Here are effective hole mass and band gap for 10 crystals that contain gallium. The calculations used PBE and were carried out in GPAW. The crystal structures were relaxed with PBEsol before these calculations. The mean atomic mass is derived from the formula, not from the calculations. The band gaps here come from PBE. They are usually smaller than measured gaps.

\begin{tabular}{lrrrr}
\hline
crystal & structure & hole mass (mₑ) & mean atomic mass (u) & band gap (eV) \\
\hline
Ga4InP5 & I-4 & 0.20 & 55 & 1.64 \\
AlGa3P4 & Amm2 & 0.24 & 45 & 1.59 \\
ZnGa2Se4 & I-4 & 0.28 & 74 & 1.58 \\
Ga4AsP3 & Amm2 & 0.21 & 56 & 1.39 \\
Al3Ga3As4P2 & P3m1 & 0.21 & 54 & 1.11 \\
AlGa2As3 & Cc & 0.14 & 65 & 1.02 \\
YMgGaSnN4 & Pm & 2.43 & 45 & 0.86 \\
AlGaIn2N4 & Cm & 0.31 & 48 & 0.70 \\
Al2Ga2SbAs2P & Cm & 0.17 & 62 & 0.60 \\
AlGaInSb3 & Cm & 0.06 & 96 & 0.35 \\
\hline
\end{tabular}

A higher mean atomic mass tends to go with a smaller effective hole mass. ZnGa2Se4 and Ga4InP5 run against this tendency. The mean atomic mass of ZnGa2Se4 is higher, at 74 u against 55 u. Yet its effective hole mass is larger, at 0.28 mₑ against 0.20 mₑ. The effective hole mass ranges from 0.06 mₑ for AlGaInSb3 to 2.43 mₑ for YMgGaSnN4.